The minimum direct gap and effective hole mass of 21 crystals that contain gallium were computed at the PBE level with Quantum ESPRESSO 7.5. The table below gives the results. Before these calculations, the structures were relaxed with PBEsol.

```
crystal             minimum direct gap (eV)  hole mass (mₑ)
YGa2InO6 (P-3m1)                      2.290            1.98
AlGa3O6 (R3)                          3.578            1.47
AlGaO3 (R-3c)                         3.103            0.82
Al2GaBN4 (P3m1)                       3.553            0.78
ScGaInBN4 (P2/m)                      1.713            0.75
Al2GaN3 (I4/mmm)                      3.504            0.71
YGaN2 (R-3m)                          1.954            0.69
GaAsP2Se6 (P2_1)                      0.478            0.64
GaAl3N4 (P-43m)                       3.433            0.63
Sc2AlGa3PN5 (P3)                      2.377            0.60
Al2GaN3 (Cm)                          3.285            0.59
Al2GaInN4 (Pm)                        1.674            0.56
Y2GaN3 (I4/mmm)                       0.788            0.37
Al2GaInS6 (P-3m1)                     1.066            0.33
GaBP2 (P3m1)                          1.039            0.33
AlGaIn2N4 (P3m1)                      0.649            0.28
GaAlP2 (P-4m2)                        1.586            0.28
GaP (zinc blende)                     1.888            0.21
Ga2InP3 (I-4m2)                       1.224            0.19
AlGaSbAs (R3m)                        0.425            0.12
Ga5SbAs2P2 (I-4m2)                    0.496            0.11
```

The largest effective hole mass in the table belonged to YGa2InO6 (1.98 mₑ), the smallest to Ga5SbAs2P2 (0.11 mₑ). A larger minimum direct gap tended to go with a larger effective hole mass. GaP (minimum direct gap 1.888 eV, effective hole mass 0.21 mₑ) and GaAsP2Se6 (minimum direct gap 0.478 eV, effective hole mass 0.64 mₑ) did not fit: the crystal with the larger minimum direct gap had the smaller effective hole mass. For the 3 entries that contain oxygen, the mean effective hole mass came to 1.42 mₑ. For the others it came to 0.45 mₑ.